Table of ionisation energy and mean nearest-neighbour distance for films with (110) faces

Calculated ionisation energy and mean nearest-neighbour distance are given here for 13 films with (110) faces. The method is PBEsol, and the program is the unnamed code.

```
crystal            crystal structure                     film  ionisation energy (eV)  mean nearest-neighbour distance (Å)
InCuSe2(110)                   I-42d                    4.1 Å                     5.3                               2.4177
NiWO4(110)                      P2/c                    7.1 Å                     7.1                               1.8619
Be5Sn5Sb6As4(110)                  –  11 Å, As at the surface                     4.7                               2.4367
LiGe2N3(110)                  Cmc2_1                    9.6 Å                     5.7                               1.8372
K2NaAlF6(110)                  Fm-3m                    5.7 Å                     7.3                               2.0061
Be5Sn5Sb6P4(110)                   –   11 Å, P at the surface                     4.8                               2.3874
AgCl(110)                  rock salt                    9.6 Å                     5.5                               2.6569
LiF(110)                   rock salt                    9.9 Å                     7.2                               1.9363
KF(110)                    rock salt                   20.6 Å                     5.6                               2.6093
Mg2Ge(110)              antifluorite                   13.5 Å                     3.9                               2.7263
CdPb4Te5(110)                   I4/m                    7.1 Å                     4.4                               2.9337
SnPbO3(110)                     Cmcm                   12.4 Å                     5.6                               2.1045
Sr2ZnAsP(110)                 Cmc2_1                    4.1 Å                     3.2                               2.5623
```

- In most pairs of crystals, the one with the larger mean nearest-neighbour distance has the lower ionisation energy.
- One exception is KF(110). Its mean nearest-neighbour distance of 2.6093 Å exceeds the 2.3874 Å of Be5Sn5Sb6P4(110). Its ionisation energy, 5.6 eV, is nevertheless higher than the 4.8 eV of Be5Sn5Sb6P4(110).
- The tendency also fails for K2NaAlF6(110) and LiGe2N3(110). K2NaAlF6(110) has the larger mean nearest-neighbour distance, with 2.0061 Å compared with 1.8372 Å. Its ionisation energy of 7.3 eV is nonetheless higher than the value of 5.7 eV for LiGe2N3(110).
- Averaged over the 3 crystals that contain fluorine, the ionisation energy is 6.7 eV. Averaged over the others, it is 5.0 eV.